This table gives outward shift of the neighbours and density of states near the Fermi level for 9 point defects in crystals that contain palladium. None of these values are measured. They come from LDA calculations carried out in VASP.

| crystal | crystal structure | defect | mean outward shift of neighbours (Å) | DOS within 0.4 eV of the Fermi level (states/eV per atom) |
|---|---|---|---|---|
| SrPd5 | P6/mmm | Pd vacancy (8-fold site), cell of 35 atoms | -0.1 | 0.82 |
| LaGa3Pd | I-4m2 | La vacancy, cell of 24 atoms | 0.0 | 0.48 |
| PdTeSe | P3m1 | Pd vacancy, cell of 26 atoms | 0.2 | 0.44 |
| PdPTe | Cm | Te-on-Pd antisite, cell of 24 atoms | 0.3 | 0.39 |
| HgPd2Sb | Heusler | Sb vacancy, cell of 31 atoms | 0.1 | 0.39 |
| ZnPd | R-3m | Zn-on-Pd antisite, cell of 32 atoms | 0.0 | 0.36 |
| Cu7Pd | Pmmm | Cu-on-Pd antisite, cell of 32 atoms | 0.0 | 0.29 |
| PdPtSi2 | Pmn2_1 | Si vacancy (site 2 of 2), cell of 31 atoms | 0.0 | 0.23 |
| Al3NiPd | P3m1 | Al-on-Pd antisite, cell of 30 atoms | 0.0 | 0.22 |

Knowing the density of states near the Fermi level of a crystal in this table tells you little about its outward shift of the neighbours. Of all the crystals listed, the Pd vacancy in SrPd5 has the highest density of states near the Fermi level, at 0.82 states/eV per atom. The lowest value belongs to the Al-on-Pd antisite in Al3NiPd, at 0.22 states/eV per atom.